### Films that contain aluminium: surface energy and mean nearest-neighbour distance

The table below lists surface energy and mean nearest-neighbour distance for 20 films that contain aluminium, calculated with MACE-MPA-0 in MACE 0.3.16.

```
crystal	crystal structure	film	surface energy (J/m²)	mean nearest-neighbour distance (Å)
InAlSb2(11-20)	P3m1	4.5 Å	0.363	2.693
AlGa(010)	Cm	7.4 Å	0.661	2.803
Al3NiCu(11-20)	P3m1	4.1 Å	1.310	2.430
AlCuAg(100)	I4mm	4.7 Å	1.187	2.582
Al5Cu3Rh2(010)	Cm	8.2 Å	1.431	2.471
AlInCu2O4(11-20)	P-3m1	6.1 Å	0.637	1.872
AlBSbAs(11-20)	R3m	7.8 Å	0.554	2.193
Al2CoRu(001)	P2_1	9.3 Å	1.910	2.439
Al3B2As3P2(11-20)	R3m	7.5 Å	0.470	2.150
Al2O3(001)	C2/m	22.0 Å	1.352	1.791
Mg2AlAgS4(100)	I-42m	14.2 Å	0.830	2.327
NbAlCo2(110)	P4/mmm	5.9 Å	2.065	2.497
Sc3AlN4(11-20)	R-3m	6.2 Å	2.125	1.988
AlGa2As3(010)	Cm	6.0 Å	0.633	2.452
Al5InSb6(10-10)	P31m	6.5 Å	0.409	2.666
AlGa2P3(11-20)	P3m1	7.7 Å	0.751	2.343
Al2Ga2PdGe(11-20)	R3m	4.3 Å	0.729	2.560
AlGa4As5(010)	Cm	4.0 Å	0.553	2.439
Al2AsP(11-20)	R3m	5.9 Å	0.713	2.353
AlRh(110)	CsCl type	10.6 Å	1.855	2.558
```

Within this set, the mean nearest-neighbour distance gives no clear indication of the surface energy. Al5Cu3Rh2(010) and AlGa4As5(010) have nearly the same mean nearest-neighbour distance (2.471 Å and 2.439 Å) but clearly different values of surface energy (1.431 J/m² and 0.553 J/m²). The largest mean nearest-neighbour distance in the table is that of AlGa(010), at 2.803 Å, and the smallest is that of Al2O3(001), at 1.791 Å.